## Crystals that contain mercury: calculated density, volume per atom and maximum zone-centre phonon frequency without LO shift

The table lists the density, volume per atom and maximum zone-centre phonon frequency without LO shift of 15 crystals that contain mercury, as calculated with WC in SIESTA.

| crystal | density (g/cm³) | volume per atom (Å³) | max. phonon at Γ, no LO shift (cm⁻¹) |
|---|---|---|---|
| HgPbTeSe (Pmm2) | 6.850 | 37.23 | 154.47 |
| CdHg3Te4 (P-4m2) | 7.307 | 34.79 | 158.64 |
| Cd2HgTe3 (I-4m2) | 6.592 | 33.93 | 160.98 |
| Mg2HgTe2Se (P3m1) | 5.061 | 31.90 | 273.25 |
| CdHgTeSe (Pmm2) | 6.803 | 31.71 | 180.06 |
| Au2HgSiTe4 (I-42m) | 7.556 | 31.12 | 327.13 |
| HgCdSe2 (P-4m2) | 6.679 | 29.27 | 188.31 |
| MgHgSe2 (P3m1) | 5.614 | 28.31 | 274.93 |
| Hg2SeS (P3m1) | 7.722 | 27.54 | 254.92 |
| CdHgSeS (P3m1) | 6.436 | 27.35 | 265.34 |
| Hg2PbTeSe2 (Immm) | 9.374 | 26.39 | 147.88 |
| Hg4TeSe3 (Cmmm) | 9.925 | 24.40 | 158.11 |
| ZnHgS2 (P6_3mc) | 6.082 | 22.53 | 339.95 |
| Al3Hg (P-6m2) | 6.631 | 17.62 | 325.57 |
| Mg3HgF8 (C2/m) | 4.734 | 12.44 | 509.05 |

Of all crystals listed, Mg3HgF8 has the highest maximum zone-centre phonon frequency without LO shift (509.05 cm⁻¹), while Hg2PbTeSe2 has the lowest (147.88 cm⁻¹). The density broadly runs against the maximum zone-centre phonon frequency without LO shift: where the maximum zone-centre phonon frequency without LO shift is higher, the density is mostly lower. An exception is found in Au2HgSiTe4 and Cd2HgTe3: although the maximum zone-centre phonon frequency without LO shift of Au2HgSiTe4 is higher (327.13 cm⁻¹ against 160.98 cm⁻¹), its density is higher than that of Cd2HgTe3 (7.556 g/cm³ against 6.592 g/cm³).